This table holds 8 crystals with the zinc-blende structure. For each one it gives the lattice parameter a and elastic constant C11, as calculated with optB88-vdW in SIESTA 5.4.2.

```
crystal  a (Å)  C11 (GPa)
CdSe     6.189      60.28
InAs     6.201      68.94
AlSb     6.259      75.27
GaN      4.563     233.16
CdTe     6.612      52.29
CdS      5.930      69.29
CdO      5.124     108.08
InP      5.990      86.25
```

The elastic constant C11 and the lattice parameter a tend to move in opposite ways. A higher elastic constant C11 usually comes with a smaller lattice parameter a. Compare AlSb and CdSe: elastic constant C11 75.27 GPa and 60.28 GPa, lattice parameter a 6.259 Å and 6.189 Å. Here the crystal with the higher elastic constant C11 has the larger lattice parameter a, against the trend. CdTe has the largest lattice parameter a in the table, 6.612 Å. GaN has the smallest, 4.563 Å.